Calculations with LDA in VASP gave density of states near the Fermi level and work function for 10 films that contain aluminium. The results are listed below. Before these calculations, the structures had been relaxed with PBEsol.

```
crystal         crystal structure                     film  DOS within 0.2 eV of the Fermi level (states/eV per atom)  work function (eV)
AlCo(110)               CsCl type                    8.0 Å                                                        0.7                 5.1
Al3CoRhRu(010)               Amm2                    8.3 Å                                                        0.7                 5.0
MnAlCo2(110)              Heusler                    9.9 Å                                                        1.0                 5.0
Al2CoAg(110)               P4/mmm                    6.0 Å                                                        0.8                 5.0
AlCoAg(110)                  I4mm                   12.2 Å                                                        0.7                 4.9
ScAl3(111)             Cu3Au type                   11.8 Å                                                        0.5                 4.5
AlIn2Fe4(001)                   –  10 Å, In at the surface                                                        0.9                 4.3
Li2Al3Au3(111)                  –   9 Å, Al at the surface                                                        0.4                 4.3
Ti5Al2Sb8(101)                  –  11 Å, Al at the surface                                                        0.6                 4.3
Zr3Al(111)             Cu3Au type                    5.0 Å                                                        2.0                 4.2
```

The density of states near the Fermi level and the work function show no clear relation in this table. AlCo(110) has the largest work function in the table, 5.1 eV. The smallest work function belongs to Zr3Al(111), with 4.2 eV.